Calculated maximum shift of a host atom, density of states near the Fermi level and defect formation energy of point defects in crystals that contain germanium

Values: maximum shift of a host atom, density of states near the Fermi level and defect formation energy of 16 point defects in crystals that contain germanium, obtained from PBEsol calculations run in GPAW 26.7.0.

| crystal | crystal structure | defect | max. shift of a host atom (Å) | DOS within 0.4 eV of the Fermi level (states/eV per atom) | defect formation energy (eV) |
|---|---|---|---|---|---|
| Mo2SiGe3 | Pmc2_1 | Ge interstitial, cell of 25 atoms | 2.048 | 0.3 | 5.5 |
| Mo3Ge | Pm-3n | C interstitial, cell of 33 atoms | 0.527 | 0.5 | 4.1 |
| Y5Ge3 | P6_3/mcm | Xe interstitial, cell of 33 atoms | 0.328 | 0.7 | 3.4 |
| Ge6SnC | P3m1 | Sn vacancy, cell of 31 atoms | 0.580 | 0.2 | 3.4 |
| Si2GeC | P1 | C-on-Si antisite (site 4 of 6), cell of 36 atoms | 0.430 | 0.1 | 3.0 |
| CoNiGe4 | R-3m | Ge-on-Co antisite, cell of 24 atoms | 0.167 | 0.4 | 2.2 |
| Ge | diamond | H interstitial, cell of 33 atoms | 0.455 | 0.1 | 1.5 |
| Si3GeSnC3 | P3m1 | Si-on-C antisite (site 3 of 3), cell of 32 atoms | 0.310 | 0.1 | 1.4 |
| NiRuGe4 | R-3m | Ni vacancy, cell of 23 atoms | 0.361 | 0.4 | 1.3 |
| Si4Ge3C | R3m | Ge-on-Si antisite (site 3 of 4), cell of 32 atoms | 0.060 | 0.1 | 0.4 |
| Al2Ga2PdGe | R3m | Ga-on-Al antisite (10-fold site), cell of 24 atoms | 0.029 | 0.3 | 0.2 |
| BeGeAsP | R3m | Be-on-Ge antisite, cell of 28 atoms | 0.228 | 0.2 | 0.2 |
| Si2Ge3Sn | P3m1 | Si-on-Ge antisite (next to 3 Si and 1 Sn), cell of 24 atoms | 0.043 | 0.1 | 0.1 |
| HfTi3Ge4 | Pmmm | Hf-on-Ti antisite (next to 8 Ge and 4 Ti), cell of 32 atoms | 0.072 | 0.6 | 0.1 |
| Ge7Sn | Amm2 | Sn-on-Ge antisite (site 5 of 5), cell of 32 atoms | 0.126 | 0.1 | 0.0 |
| Ge3Sn | P-4m2 | Sn-on-Ge antisite (next to 4 Ge), cell of 32 atoms | 0.133 | 0.1 | −0.2 |

The maximum shift of a host atom is largest for the Ge interstitial in Mo2SiGe3, at 2.048 Å, and smallest for the Ga-on-Al antisite in Al2Ga2PdGe, at 0.029 Å. Where the maximum shift of a host atom is larger, the defect formation energy tends to be higher too. Compare the Sn-on-Ge antisite in Ge3Sn and the Ga-on-Al antisite in Al2Ga2PdGe: the maximum shift of a host atom is 0.133 Å against 0.029 Å, so larger for the Sn-on-Ge antisite in Ge3Sn, but the defect formation energy of the Sn-on-Ge antisite in Ge3Sn, −0.2 eV, is lower than the 0.2 eV of the Ga-on-Al antisite in Al2Ga2PdGe.

The defects are neutral, and their energies are for atoms exchanged with the pure elements.